Outward shift of the neighbours, maximum shift of a host atom and defect formation energy for a set of point defects in crystals that contain silicon

This table holds calculated outward shift of the neighbours, maximum shift of a host atom and defect formation energy for 18 point defects in crystals that contain silicon. The calculations used PET-MAD-S 1.6 and were run in UPET.

| crystal | crystal structure | defect | mean outward shift of neighbours (Å) | max. shift of a host atom (Å) | defect formation energy (eV) |
|---|---|---|---|---|---|
| Si14GeSn | P-42m | Ge-on-Si antisite (site 3 of 5), cell of 32 atoms | 0.038 | 0.0 | −0.021 |
| FePtSi4 | R-3m | Si vacancy (3-fold site), cell of 23 atoms | 0.000 | 0.0 | 1.995 |
| SiGe3 | P3m1 | Si-on-Ge antisite (site 3 of 9), cell of 36 atoms | −0.045 | 0.0 | −0.092 |
| Co3Ni2Si10 | R-3m | Si vacancy (site 3 of 5), cell of 44 atoms | 0.053 | 0.1 | 1.205 |
| Ti3Pd3Pt2Si8 | Pm | Pt vacancy (11-fold site), cell of 31 atoms | −0.060 | 0.2 | 2.369 |
| YNbSi4 | Amm2 | Y vacancy, cell of 29 atoms | −0.077 | 0.2 | 3.808 |
| PtRuRe2Si2 | Pmn2_1 | Si vacancy (next to 3 Pt, 5 Re and 1 Ru), cell of 23 atoms | −0.072 | 0.2 | 2.901 |
| Si3Ge3N8 | Imm2 | N vacancy (site 2 of 4), cell of 27 atoms | 0.045 | 0.2 | 2.692 |
| Pt3IrSi4 | Pm | Si-on-Pt antisite (site 3 of 3), cell of 32 atoms | −0.012 | 0.2 | 2.946 |
| Si7C | P-4m2 | Si-on-C antisite, cell of 32 atoms | 0.278 | 0.3 | −1.631 |
| NbSiC2 | P6_3mc | C vacancy (next to 1 Nb and 3 Si), cell of 31 atoms | −0.080 | 0.3 | 2.375 |
| SiGe | wurtzite | Ge vacancy, cell of 35 atoms | −0.298 | 0.3 | 3.853 |
| Ti2WMoSi4 | Pmm2 | Si vacancy (next to 2 Mo, 6 Si, 2 Ti and 2 W), cell of 31 atoms | −0.051 | 0.3 | 2.480 |
| Si6GeSnC6 | R3m | Si vacancy (site 3 of 6), cell of 41 atoms | 0.418 | 0.5 | 7.204 |
| Si3C | P3m1 | C-on-Si antisite (site 3 of 9), cell of 36 atoms | −0.351 | 0.5 | −0.690 |
| Si15C | Amm2 | Si vacancy (site 8 of 11), cell of 31 atoms | 0.165 | 0.6 | 3.297 |
| Pd2Si | P-62m | Pd-on-Si antisite (site 1 of 2), cell of 27 atoms | 0.157 | 0.8 | 2.510 |
| SiSn | Imm2 | Si vacancy (site 3 of 3), cell of 29 atoms | −0.459 | 1.9 | 1.147 |

For the Si vacancy in Si6GeSnC6 the outward shift of the neighbours is 0.418 Å, the largest value here. For the Si vacancy in SiSn it is −0.459 Å, the smallest value. Knowing the outward shift of the neighbours of a crystal here says little about its defect formation energy. All defects are neutral, and their energies refer to atoms exchanged with the pure elements.